## Crystals of space group P2: calculated mean nearest-neighbour distance and density

The table below lists the mean nearest-neighbour distance and density of 18 crystals of space group P2, which I calculated with MACE-MPA-0 in MACE. Mean atomic masses are taken from the formulas, not from the calculations.

```
crystal	mean nearest-neighbour distance (Å)	density (g/cm³)	mean atomic mass (u)
GeSn3O8	1.984	6.6	46.40
ZrTaSi4	2.603	7.0	64.09
Si3GeO8	1.791	4.8	23.74
SiSnSe4	2.382	4.3	77.11
ScTaNbAlO8	1.940	5.8	39.48
HfSiGeSnO8	1.797	7.1	43.83
ZrVMoSi6	2.532	5.3	45.18
MgCdW2O8	1.935	7.0	52.70
HfGe3O8	1.893	7.1	43.70
SiGeCO6	1.508	3.1	23.19
AlAgMo2O8	1.895	5.4	37.90
LaTa2AlO8	1.954	7.3	54.65
BaCaAl7Ga	2.810	3.2	43.60
MgTiTa2O8	1.934	6.8	46.84
TiSiGeO6	1.689	2.7	27.18
GeSnBi2Sb2Te8	2.934	6.4	133.83
ZrHfCo3NiSi4	2.370	7.6	61.75
In7Cu2Ag2Au	2.841	8.8	111.96
```

Crystals with a larger mean nearest-neighbour distance tend to have a higher mean atomic mass as well, though not in every case. One exception is BaCaAl7Ga: its mean nearest-neighbour distance is larger than that of MgCdW2O8 (2.810 Å against 1.935 Å), yet its mean atomic mass is lower (43.60 u against 52.70 u). ZrVMoSi6 and LaTa2AlO8 are a second exception: ZrVMoSi6 has the larger mean nearest-neighbour distance (2.532 Å against 1.954 Å), yet its mean atomic mass of 45.18 u is lower than the 54.65 u of LaTa2AlO8.